The volume per atom and density of states near the Fermi level in the following table were computed in VASP 6.6.1 with LDA, for 10 crystals of space group I4/mmm that contain tungsten. Keep in mind that volumes from LDA are usually slightly smaller than measured, so the densities here are likely a bit too high.

```
crystal  volume per atom (Å³)  DOS within 0.2 eV of the Fermi level (states/eV per atom)
TaW2                   15.944                                                        0.4
TaW2Mo2                15.639                                                        0.4
TaW5Mo2                15.521                                                        0.5
Al3W2                  14.952                                                        0.5
WGe2                   14.773                                                        0.3
Al3W                   14.639                                                        0.7
TaCr2W2                14.059                                                        0.5
W2Si3                  13.486                                                        0.6
WP2                    13.291                                                        0.6
W4N3                   10.809                                                        0.7
```

The volume per atom ranges from 10.809 Å³ for W4N3 to 15.944 Å³ for TaW2. The density of states near the Fermi level and the volume per atom mostly move in opposite directions here: when the density of states near the Fermi level is higher, the volume per atom tends to be smaller. This does not hold for TaW5Mo2 and WGe2. Although TaW5Mo2 has a higher density of states near the Fermi level, 0.5 states/eV per atom against 0.3 states/eV per atom, its volume per atom of 15.521 Å³ is larger than the 14.773 Å³ of WGe2. Of Al3W and W2Si3, Al3W has the higher density of states near the Fermi level, 0.7 states/eV per atom to 0.6 states/eV per atom, and still its volume per atom (14.639 Å³) is larger than that of W2Si3 (13.486 Å³). So this pair breaks the tendency too. On average, the volume per atom is 15.291 Å³ for the 4 crystals that contain tantalum and 13.658 Å³ for the remaining ones.